## Crystals that contain arsenic: Debye temperature, minimum optical phonon frequency and Young's modulus

Here are 7 crystals that contain arsenic with their Debye temperature, minimum optical phonon frequency and Young's modulus. The values come from CHGNet 0.3.0 calculations run in the chgnet package.

| crystal | structure | elastic Debye temperature (K) | min. optical phonon at Γ (cm⁻¹) | Young's modulus (GPa) |
|---|---|---|---|---|
| BiAsO4 | Cmcm | 235.8 | −102.0 | 50 |
| LiZnAs | half-Heusler | 150.7 | 52.9 | 18 |
| InAs | wurtzite | 107.8 | 22.9 | 15 |
| GaAs | wurtzite | 120.2 | 23.9 | 15 |
| Fe3AsO7 | R3m | 380.0 | −69.1 | 80 |
| InNi2AsO6 | R3 | 425.5 | 107.1 | 131 |
| NbAs | I4_1md | 253.4 | 83.6 | 85 |

The 3 crystals that contain oxygen have a mean Young's modulus of 87 GPa, the others one of 33 GPa. On the whole, Debye temperature goes up with Young's modulus: where the Young's modulus is higher, the Debye temperature tends to be higher too. This does not hold for NbAs and Fe3AsO7, though: the Young's modulus of NbAs is higher (85 GPa compared with 80 GPa), yet its Debye temperature is lower than that of Fe3AsO7 (253.4 K compared with 380.0 K). A negative number in the phonon table marks an imaginary frequency. That means the structure is not stable in this form.